## Table of maximum atomic spin moment and gap between filled and empty levels for point defects in crystals that contain gallium

Listed below are 8 point defects in crystals that contain gallium with their maximum atomic spin moment and gap between filled and empty levels, as calculated with r2SCAN in the unnamed code. The crystal structures had been relaxed beforehand with PBEsol.

```
crystal       crystal structure                                                                   defect  max. spin moment of an atom (μB)  gap between filled and empty levels (eV)
Sc2Zn2GaInO8                 Cm                               Sc vacancy (site 2 of 2), cell of 27 atoms                             0.378                                     0.000
AlGaO3                       Cm                                               Zn-doped, cell of 30 atoms                             0.139                                     0.000
AlGa2InO6                    Cm                                               Co-doped, cell of 30 atoms                             2.766                                     0.861
GaIn3P4                    Amm2                                               Fe-doped, cell of 32 atoms                             3.400                                     0.235
AlGa3O6                      Cm                                                                  8.33% N                             0.520                                     0.874
AlGaCu2O4                  C2/m  Cu vacancy, +2.4% biaxial strain in the (10-10) plane, cell of 31 atoms                             0.190                                     0.000
Ga2O3                      R-3c                                             Ga vacancy, cell of 39 atoms                             0.487                                     0.026
GaCuW2O8                     P2                                W vacancy (6-fold site), cell of 23 atoms                             0.774                                     0.331
```

For Co-doped AlGa2InO6 the gap between filled and empty levels came to 0.861 eV and for AlGa3O6 with 8.33% N to 0.874 eV, almost the same, yet the maximum atomic spin moment was 2.766 μB for Co-doped AlGa2InO6 and 0.520 μB for AlGa3O6 with 8.33% N. The table showed a tendency for crystals of larger gap between filled and empty levels to have a larger maximum atomic spin moment. An exception was AlGa3O6 with 8.33% N: its gap between filled and empty levels of 0.874 eV was larger than the 0.235 eV of Fe-doped GaIn3P4, yet its maximum atomic spin moment, 0.520 μB, was smaller than that of Fe-doped GaIn3P4, 3.400 μB.